## Computed density of states near the Fermi level and substitution energy of cobalt-doped crystals

The table holds calculated density of states near the Fermi level and substitution energy. It covers 8 cobalt-doped crystals. The method is r2SCAN, and the program is the unnamed code.

```
crystal   crystal structure                                                                defect  DOS within 0.4 eV of the Fermi level (states/eV per atom)  substitution energy (eV)
NiB                    Cmcm                                            Co-doped, cell of 24 atoms                                                      0.297                     -0.15
TaAl5Rh4             P4/mmm                                            Co-doped, cell of 40 atoms                                                      0.287                      2.21
Mn2Al                I4/mmm                                            Co-doped, cell of 27 atoms                                                      0.814                      0.07
Ti2AlN             P6_3/mmc                                            Co-doped, cell of 32 atoms                                                      0.456                      1.60
AlCu                   C2/m                                            Co-doped, cell of 30 atoms                                                      0.212                     -0.45
NiTe              NiAs type  Co-doped, +0.5% biaxial strain in the (0001) plane, cell of 32 atoms                                                      0.625                      0.40
NbRu3                P4/mmm   Co-doped, −1.6% biaxial strain in the (001) plane, cell of 32 atoms                                                      1.029                      0.21
RuB2                   Pmmn                                            Co-doped, cell of 48 atoms                                                      0.245                      1.09
```

The substitution energy does not follow the density of states near the Fermi level in any clear way here. The density of states near the Fermi level ranges from 0.212 states/eV per atom for Co-doped AlCu to 1.029 states/eV per atom for Co-doped NbRu3.